Listed below are the electron affinity and ionisation energy of 10 films with (11-20) faces. All values were calculated with BLYP in SIESTA 5.4.2. All crystal structures were relaxed beforehand with PBEsol.

```
crystal            crystal structure   film  electron affinity (eV)  ionisation energy (eV)
SnGeSiC(11-20)                   R3m  7.5 Å                    3.93                     4.1
Ti2NiPtGe2(11-20)                R3m  8.1 Å                    3.44                     3.5
GaAlAs2(11-20)                   R3m  4.0 Å                    3.23                     5.1
MgCdSeS(11-20)                  P3m1  6.3 Å                    3.27                     5.9
Al4C3(11-20)                    R-3m  5.0 Å                    3.87                     4.2
Ga3SbAsP(11-20)                 P3m1  6.1 Å                    4.25                     4.6
ScInO3(11-20)                    R3c  8.1 Å                    4.09                     6.2
LuYO3(11-20)                    P3m1  5.4 Å                    0.91                     3.4
RhF3(11-20)                     R-3c  7.3 Å                    6.57                     6.6
Li2NbBiO6(11-20)                 R-3  5.2 Å                    5.32                     6.5
```

A larger electron affinity mostly goes with a higher ionisation energy. Against this tendency, SnGeSiC(11-20) has a larger electron affinity than GaAlAs2(11-20) (3.93 eV and 3.23 eV) and still a lower ionisation energy (4.1 eV and 5.1 eV). The same holds for Al4C3(11-20) and MgCdSeS(11-20): although the electron affinity of Al4C3(11-20) (3.87 eV) is larger than that of MgCdSeS(11-20) (3.27 eV), the ionisation energy of Al4C3(11-20) (4.2 eV) is lower than that of MgCdSeS(11-20) (5.9 eV). The electron affinity is largest for RhF3(11-20) (6.57 eV) and smallest for LuYO3(11-20) (0.91 eV).